**The change in volume per atom and distance to the site's neighbours of point defects in crystals that contain oxygen**

This step of the workflow collects the change in volume per atom and distance to the site's neighbours of 16 point defects in crystals that contain oxygen, each calculated with MACE-MPA-0 using MACE 0.3.16.

| crystal | crystal structure | defect | change in volume (%) | mean distance to neighbours (Å) |
|---|---|---|---|---|
| CaO | rock salt | 12.5% Ge | 12.685 | 2.6574 |
| SiO2 | Pna2_1 | 12.5% Sb | 4.283 | 1.9983 |
| SrCaAu4O8 | I-4 | 6.25% Cl | 3.450 | 2.3312 |
| NaScO2 | R-3m | Hf-doped, cell of 28 atoms | 1.729 | 2.1169 |
| WO3 | P4/nmm | 25% Ta | 1.411 | 1.9535 |
| MgZn4O5 | Imm2 | 25% Fe | 1.377 | 2.0372 |
| TiSiO4 | P321 | 4.17% N | 1.223 | 1.7769 |
| MgZnO2 | P3m1 | N-doped, cell of 36 atoms | 0.801 | 2.0303 |
| Mg2Pd3O8 | P6_3mc | Cu-doped, cell of 26 atoms | 0.481 | 2.0487 |
| ScGaO3 | C2/m | 5.56% N | 0.428 | 1.9654 |
| Bi2TeO2 | I4/mmm | 5.56% Sb | -0.006 | 2.1516 |
| ZrO2 | Pca2_1 | V-doped, cell of 48 atoms | -0.125 | 2.1550 |
| ZnO | rock salt | 12.5% H | -0.251 | 2.1340 |
| K2MoO4 | spinel | 12.5% V | -0.597 | 1.7586 |
| LaYO3 | P3m1 | 25% Zr | -0.898 | 2.0474 |
| BaZrO3 | cubic perovskite | 12.5% Ta | -1.147 | 2.0390 |

Looking at the change in volume per atom column, CaO with 12.5% Ge comes out on top with 12.685 % and BaZrO3 with 12.5% Ta at the bottom with -1.147 %. Knowing the distance to the site's neighbours of a crystal in this set says little about its change in volume per atom.